**Poisson's ratio and elastic constant C44 across a set of crystals that contain oxygen**

We calculated the Poisson's ratio and elastic constant C44 of 11 crystals that contain oxygen with MACE-MPA-0, running the calculations in MACE 0.3.16. The table gathers the results.

```
crystal             Poisson's ratio  C44 (GPa)
Ba2YTaO6 (P4/mmm)              0.27      54.55
CaCuO2 (P4/mmm)                0.27      40.69
BaCaHf2O6 (P4/mmm)             0.28      66.03
Sc2Al3In3O12 (R3)              0.29      77.43
HfVO4 (I4_1md)                 0.31      86.99
La4Zr2SiO12 (R-3)              0.31      66.55
Ca2TiTaO6 (Fm-3m)              0.32      54.69
Mg2ZnCuO4 (P4mm)               0.32      85.88
TaGaO4 (I4_1/amd)              0.34      67.56
CdO (rock salt)                0.35      42.18
In2CO (P-6m2)                  0.35      47.39
```

The 3 crystals that contain calcium have a mean Poisson's ratio of 0.29. For the others the mean is 0.32. Knowing the elastic constant C44 of a crystal in this table tells you little about its Poisson's ratio.